For 7 crystals of space group R-3m, we calculated the basal-plane Drude plasma energy and phonon-limited resistivity at 300 K with PBEsol in the unnamed plane-wave code, and the results are collected below. Unlike the other columns, the mean atomic mass comes straight from the formula rather than from the calculations.

```
crystal  basal-plane Drude plasma energy (eV)  resistivity from phonons at 300 K (μΩ cm)  mean atomic mass (u)
AlCu                                     8.73                                          5                    45
IrRu                                    10.12                                          6                   147
Ag2Sn                                    8.36                                          9                   111
ScTiN2                                   5.81                                         13                    30
TiTaC2                                   6.15                                         14                    63
HfTaC2                                   6.18                                         15                    96
ZrTaC2                                   5.91                                         15                    74
```

In this set, ScTiN2 has the lowest basal-plane Drude plasma energy, at 5.81 eV, and IrRu the highest basal-plane Drude plasma energy, at 10.12 eV. A higher phonon-limited resistivity at 300 K tends to go with a lower basal-plane Drude plasma energy, although not in every case. Comparing HfTaC2 and ScTiN2 shows an exception. The phonon-limited resistivity at 300 K is higher for HfTaC2 (15 μΩ cm) than for ScTiN2 (13 μΩ cm). The basal-plane Drude plasma energy, however, is higher for HfTaC2 (6.18 eV) than for ScTiN2 (5.81 eV).